Point defects in crystals that contain sulfur: maximum atomic spin moment and gap between filled and empty levels

All of the numbers in the following table come from calculations with PBE+D3(BJ), run in GPAW 26.7.0. They give the maximum atomic spin moment and gap between filled and empty levels of 6 point defects in crystals that contain sulfur.

```
crystal   crystal structure                                                                 defect  max. spin moment of an atom (μB)  gap between filled and empty levels (eV)
WS2                P6_3/mmc  W vacancy, −1.5% biaxial strain in the (0001) plane, cell of 23 atoms                              0.00                                      0.00
Mo2SeS3              Pmn2_1                                                               12.5% Fe                              1.80                                      0.16
Sb2TeSeS                R3m                                             Si-doped, cell of 35 atoms                              0.16                                      0.09
GaS                P6_3/mmc                                     S-on-Ga antisite, cell of 32 atoms                              0.28                                      0.25
BiSBr                  Pnma                                                                 25% Te                              0.32                                      0.00
Sn2SeS3                  Pm                    Sn vacancy (next to 5 S and 1 Se), cell of 23 atoms                              0.26                                      0.25
```

If we compare the maximum atomic spin moment with the gap between filled and empty levels, no clear pattern appears in these data.